**Computed longitudinal speed of sound and elastic constant C44 for a set of crystals of space group I4/m**

This table reports calculated longitudinal speed of sound and elastic constant C44 for 8 crystals of space group I4/m. All values come from PBEsol calculations performed in the unnamed code.

```
crystal   longitudinal speed of sound (km/s)  C44 (GPa)
Tl2TeS4                                  2.3          4
Sn4S5                                    4.1         14
Sc5GeTe4                                 4.6         26
Ba4CaO5                                  4.7         36
CrPd4                                    4.9         89
CrPt4                                    4.6        145
CrNi4                                    6.7        171
Co4W                                     5.9        181
```

- Crystals with a higher longitudinal speed of sound tend to have a higher elastic constant C44 as well, although the trend is not without exceptions.
- An exception is Ba4CaO5. Its longitudinal speed of sound (4.7 km/s) is higher than that of CrPt4 (4.6 km/s), yet its elastic constant C44, 36 GPa, is lower than the 145 GPa of CrPt4.
- Taking separately the 3 crystals that contain chromium, one finds a mean elastic constant C44 of 135 GPa for them and of 52 GPa for the rest.